Table of effective electron mass, band gap and effective hole mass for crystals that contain sulfur

This table collects calculated values of effective electron mass, band gap and effective hole mass for 7 crystals that contain sulfur. The calculations used LDA as implemented in CP2K. The crystal structures had been relaxed beforehand with a different method, r2SCAN+D3(BJ).

```json
[
  {"crystal": "MoTeS", "structure": "R3m", "electron mass (mₑ)": 0.6, "band gap (eV)": 0.4, "hole mass (mₑ)": 0.853},
  {"crystal": "MoSeS", "structure": "P-3m1", "electron mass (mₑ)": 0.6, "band gap (eV)": 0.6, "hole mass (mₑ)": 0.813},
  {"crystal": "Mo2TeS3", "structure": "Cm", "electron mass (mₑ)": 0.7, "band gap (eV)": 0.8, "hole mass (mₑ)": 0.950},
  {"crystal": "MoSeS", "structure": "Cm", "electron mass (mₑ)": 0.6, "band gap (eV)": 0.8, "hole mass (mₑ)": 0.831},
  {"crystal": "Ga4Se3S", "structure": "P3m1", "electron mass (mₑ)": 0.1, "band gap (eV)": 0.8, "hole mass (mₑ)": 0.253},
  {"crystal": "Al4Se3S", "structure": "P3m1", "electron mass (mₑ)": 0.5, "band gap (eV)": 1.1, "hole mass (mₑ)": 0.465},
  {"crystal": "SeC2S2N2", "structure": "Pnma", "electron mass (mₑ)": 0.7, "band gap (eV)": 1.9, "hole mass (mₑ)": 2.351}
]
```

Where the effective electron mass is larger, the effective hole mass is usually larger too. At 2.351 mₑ, the effective hole mass of SeC2S2N2 is the largest in the table. At the other end stands Ga4Se3S, with 0.253 mₑ.